Table of formation energy, mean nearest-neighbour distance and band gap for crystals of space group Immm

Calculations with PBE+D3(BJ), performed in CP2K, provide the formation energy, mean nearest-neighbour distance and band gap of 6 crystals of space group Immm, which are shown in the table.

| crystal | formation energy (eV/atom) | mean nearest-neighbour distance (Å) | band gap (eV) |
|---|---|---|---|
| Mg2SnS3 | -1.14 | 2.6213 | 0.796 |
| NaLi2F3 | -2.91 | 2.0255 | 7.537 |
| Sb2Te3 | -0.01 | 3.0953 | 0.000 |
| Mg2SnSe3 | -0.94 | 2.7574 | 0.450 |
| Mg2SnTe3 | -0.62 | 2.9921 | 0.000 |
| Na2LiF3 | -2.83 | 2.1654 | 6.682 |

Among the crystals in the table, Sb2Te3 has the largest mean nearest-neighbour distance, at 3.0953 Å, and NaLi2F3 the smallest, at 2.0255 Å. Every crystal occupies the same position whether the list is ordered by mean nearest-neighbour distance or by formation energy. The series Mg2SnS3 2.6213 Å, Mg2SnSe3 2.7574 Å, Mg2SnTe3 2.9921 Å differs only in one element, taken from successive rows of the same group, and its mean nearest-neighbour distance increases throughout.